**Computed formation energy and lattice parameter a of crystals of space group P3m1 that contain sulfur**

For 9 crystals of space group P3m1 that contain sulfur, the table gives the formation energy and lattice parameter a that GPAW yields at the PW91 level. Unlike the other columns, the mean atomic mass depends only on the formula.

```
crystal	formation energy (eV/atom)	mean atomic mass (u)	a (Å)
Mg4TeSeS2	-1.258	45.99	4.23
Zn4TeSeS2	-0.669	66.53	4.02
ZnCd2SeS2	-0.663	72.22	4.12
Cd2SeS	-0.646	83.96	4.28
Cd4TeSeS2	-0.579	90.04	4.34
ZnHg2SeS2	-0.354	101.61	4.15
Cr2SeS	-0.285	53.76	3.98
Ni2SeS	-0.279	57.10	3.67
Hg4TeSeS2	-0.175	134.13	4.40
```

Hg4TeSeS2 shows the largest lattice parameter a in the table (4.40 Å), while Ni2SeS shows the smallest (3.67 Å). A higher mean atomic mass tends to go with a larger lattice parameter a in this set. Zn4TeSeS2 and Mg4TeSeS2 run against this tendency: Zn4TeSeS2 has the higher mean atomic mass of the two (66.53 u against 45.99 u), yet its lattice parameter a, 4.02 Å, is smaller than that of Mg4TeSeS2, 4.23 Å. Another exception involves ZnHg2SeS2 and Cd2SeS. Although the mean atomic mass of ZnHg2SeS2 is higher (101.61 u against 83.96 u), the lattice parameter a of ZnHg2SeS2 is smaller than that of Cd2SeS (4.15 Å against 4.28 Å). In Zn4TeSeS2 4.02 Å, Cd4TeSeS2 4.34 Å, Hg4TeSeS2 4.40 Å, each step down the group raises the lattice parameter a.